### Elastic constant C33, volume per atom, elastic constant C13 and elastic constant C12 of crystals of space group I-4m2 that contain arsenic

We calculated the elastic constant C33, volume per atom, elastic constant C13 and elastic constant C12 of 6 crystals of space group I-4m2 that contain arsenic with LDA in Quantum ESPRESSO. The table gives the values.

```
crystal   C33 (GPa)  volume per atom (Å³)  C13 (GPa)  C12 (GPa)
Al3AsP2      125.29                20.787      64.57      36.28
Al3As2P      118.31                21.567      60.69      33.70
Ga3As2P      125.08                21.191      57.23      28.32
Al2InAs3     100.25                23.916      54.27      31.38
In3AsP2       94.98                25.549      53.82      31.64
In3As2P       88.81                26.466      50.91      31.10
```

The largest volume per atom in the table was found for In3As2P (26.466 Å³), the smallest volume per atom for Al3AsP2 (20.787 Å³). The order of the crystals by elastic constant C33 was the exact reverse of their order by volume per atom. Among the crystals in the table, 3 contain indium. Their mean volume per atom came to 25.310 Å³, while the remaining crystals averaged 21.182 Å³. Along Al3As2P 21.567 Å³, Ga3As2P 21.191 Å³, In3As2P 26.466 Å³, where only one element changed, going down its group, the volume per atom showed no steady rise or fall.